For 10 crystals of space group C2/m, the density and volume per atom were calculated with PET-OMAD-S in UPET and collected in the table below. The mean atomic mass was worked out from the formula and was not part of the computed results.

<table>
<tr><th>crystal</th><th>mean atomic mass (u)</th><th>density (g/cm³)</th><th>volume per atom (Å³)</th></tr>
<tr><td>BaGe2Pb</td><td>122.45</td><td>7.41</td><td>27.429</td></tr>
<tr><td>Ge2Sn</td><td>87.99</td><td>5.51</td><td>26.510</td></tr>
<tr><td>Ge3Sn</td><td>84.15</td><td>5.44</td><td>25.669</td></tr>
<tr><td>LaYN2</td><td>63.96</td><td>6.52</td><td>16.293</td></tr>
<tr><td>LuScN2</td><td>61.98</td><td>8.64</td><td>11.916</td></tr>
<tr><td>K4Ag2AsP</td><td>59.75</td><td>3.53</td><td>28.077</td></tr>
<tr><td>CoNiSi4</td><td>38.33</td><td>5.03</td><td>12.661</td></tr>
<tr><td>LaSc6GaN8</td><td>36.90</td><td>5.15</td><td>11.889</td></tr>
<tr><td>Ti4MoN5</td><td>35.75</td><td>6.31</td><td>9.409</td></tr>
<tr><td>ZrTi6N7</td><td>34.03</td><td>5.85</td><td>9.662</td></tr>
</table>

The volume per atom ranged from 9.409 Å³ for Ti4MoN5 to 28.077 Å³ for K4Ag2AsP. In most pairs of crystals, the one with the higher mean atomic mass also had the larger volume per atom. Ge3Sn and K4Ag2AsP did not fit this. The mean atomic mass of Ge3Sn was higher (84.15 u against 59.75 u), but its volume per atom, 25.669 Å³, was smaller than the 28.077 Å³ of K4Ag2AsP. Averaged over the 3 crystals that contain germanium, the volume per atom was 26.536 Å³. For the remaining crystals the mean was 14.272 Å³.